## Change in volume per atom and distance to the site's neighbours of point defects in crystals that contain silicon

The table lists change in volume per atom and distance to the site's neighbours for 13 point defects in crystals that contain silicon. All values were calculated with PBEsol in the unnamed code.

```
crystal   crystal structure                                                            defect  change in volume (%)  mean distance to neighbours (Å)
Si3N4                P6_3/m                                                          16.7% Nb                  7.87                           1.9703
WSi2                 P6_222                                                          16.7% Sn                  7.75                           2.7178
SiGe                     Cm                                                          8.33% Bi                  3.15                           2.6746
PtSi                   Pnma                                                          12.5% Zr                  2.97                           2.7462
TiTaSi4                F222                                        In-doped, cell of 36 atoms                  1.87                           2.7517
Hf3Si2               P4/mbm                                        Sb-doped, cell of 30 atoms                  1.84                           2.8185
ZrSiO4             I4_1/amd                                        Ge-doped, cell of 36 atoms                  1.30                           1.7340
CoPdSi                P-62m                                        Ge-doped, cell of 27 atoms                  0.81                           2.4025
Nb3Si                 Pm-3n                                        As-doped, cell of 32 atoms                  0.21                           2.8472
ZrReSi                P-62m                                        Sc-doped, cell of 27 atoms                 −0.18                           2.8474
YAlRu3Si              P-6m2                                        Sc-doped, cell of 36 atoms                 −0.54                           3.2740
HfSiSe               P4/nmm  C-doped, −1% biaxial strain in the (001) plane, cell of 48 atoms                 −0.62                           2.3248
SiSn6O8               F-43m                                        Bi-doped, cell of 30 atoms                 −0.92                           2.1675
```

- For Sc-doped YAlRu3Si, the distance to the site's neighbours is 3.2740 Å. No other crystal in the table reaches this value. At the other end, Ge-doped ZrSiO4 has the smallest distance to the site's neighbours, 1.7340 Å.
- The distance to the site's neighbours does not follow the change in volume per atom in any clear way here.
- For Si3N4 with 16.7% Nb the change in volume per atom is 7.87 %, and for WSi2 with 16.7% Sn it is 7.75 %. These are close. The distance to the site's neighbours is 1.9703 Å and 2.7178 Å, which is a clear difference.